For 13 point defects in crystals that contain nitrogen, the change in volume per atom, distance to the site's neighbours and density of states near the Fermi level were calculated with PBEsol, using the unnamed plane-wave code, and are listed in the table.

| crystal | crystal structure | defect | change in volume (%) | mean distance to neighbours (Å) | DOS within 0.4 eV of the Fermi level (states/eV per atom) |
|---|---|---|---|---|---|
| Hf4InN3 | P6_3/mmc | O-doped, cell of 48 atoms | 0.073 | 2.2802 | 0.28 |
| Sc4InN3 | P6_3/mmc | V-doped, cell of 48 atoms | -1.368 | 2.0057 | 0.29 |
| ZrHfN2 | P4/mmm | 25% Pb, +1% biaxial strain in the (001) plane | 2.492 | 2.4173 | 0.29 |
| Ti2CN | C2/m | 12.5% O | 0.233 | 2.1854 | 0.32 |
| HfNb3Mo2N6 | P3m1 | W-doped, cell of 48 atoms | 0.056 | 2.1350 | 0.39 |
| HfTi4N5 | R-3m | 20% O | 0.336 | 2.2370 | 0.42 |
| Hf8CN4 | R-3m | Zr-doped, cell of 52 atoms | 0.135 | 2.2615 | 0.43 |
| Ti2GaN | P6_3/mmc | Si-doped, cell of 32 atoms | -0.658 | 2.8451 | 0.43 |
| Ti3NbAl2N2 | P3m1 | Sn-doped, cell of 32 atoms | 1.892 | 2.5490 | 0.43 |
| Ti2AlN | P6_3/mmc | Ga-doped, cell of 32 atoms | -0.197 | 2.8820 | 0.44 |
| WMoN2 | P-3m1 | V-doped, cell of 36 atoms | -0.765 | 2.1225 | 0.46 |
| AlTlNi6N2 | P4/mmm | 8.33% Zn | 2.567 | 1.9923 | 0.51 |
| CrW2MoN4 | Cm | C-doped, cell of 24 atoms | -0.099 | 2.1022 | 0.57 |

There is no clear connection between the density of states near the Fermi level and the distance to the site's neighbours of these crystals. The distance to the site's neighbours ranges from 1.9923 Å for AlTlNi6N2 with 8.33% Zn to 2.8820 Å for Ga-doped Ti2AlN.